The following table presents calculated values of the substitution energy, density of states near the Fermi level, distance to the site's neighbours and change in volume per atom for 15 magnesium-doped crystals. The calculations were performed in VASP with PBEsol.

```
crystal    crystal structure                      defect  substitution energy (eV)  DOS within 0.4 eV of the Fermi level (states/eV per atom)  mean distance to neighbours (Å)  change in volume (%)
Ca2LiTl              Heusler  Mg-doped, cell of 32 atoms                       1.2                                                       0.60                           3.3978                   1.4
Ti5Ge3              P6_3/mcm  Mg-doped, cell of 32 atoms                       1.6                                                       0.75                           2.6710                   0.6
Li3Ag               P6_3/mmc  Mg-doped, cell of 24 atoms                      -0.2                                                       0.34                           2.8882                   1.2
TiTaMo2              Heusler  Mg-doped, cell of 32 atoms                       1.7                                                       1.04                           2.7678                   0.3
Al                    I4/mmm  Mg-doped, cell of 36 atoms                       0.1                                                       0.39                           2.8762                   0.9
AgInTe2                 R-3m  Mg-doped, cell of 28 atoms                      -0.6                                                       0.49                           2.9634                  -0.7
BeAuSb                P6_3mc  Mg-doped, cell of 24 atoms                       0.0                                                       0.21                           2.8034                  -0.9
AlGa2AsN2               P3m1  Mg-doped, cell of 24 atoms                      -0.5                                                       0.10                           2.1233                   1.4
TiSb2                 I4/mcm  Mg-doped, cell of 24 atoms                       1.4                                                       0.48                           2.9837                   1.9
Ga2SbP                  P3m1  Mg-doped, cell of 36 atoms                      -0.7                                                       0.11                           2.6022                   0.3
Cu3AsSe4               I-42m  Mg-doped, cell of 32 atoms                      -1.5                                                       0.39                           2.5510                   2.2
Ta                       bcc  Mg-doped, cell of 32 atoms                       1.2                                                       1.23                           2.8815                   0.2
Ag3Sb                   Pmm2  Mg-doped, cell of 32 atoms                      -0.6                                                       0.27                           3.0058                   0.4
Cu2Sb                 P4/nmm  Mg-doped, cell of 24 atoms                       0.1                                                       0.30                           2.7468                   2.1
Ti7TaSi8                Pmmm  Mg-doped, cell of 32 atoms                       1.6                                                       0.59                           2.7587                   0.6
```

Of the crystals in the table, Mg-doped Cu3AsSe4 has the largest change in volume per atom (2.2 %) and Mg-doped BeAuSb the smallest (-0.9 %). No clear connection between the change in volume per atom and the distance to the site's neighbours can be discerned in these data. Energies are reported for neutral defects, the atoms being exchanged with the pure elements.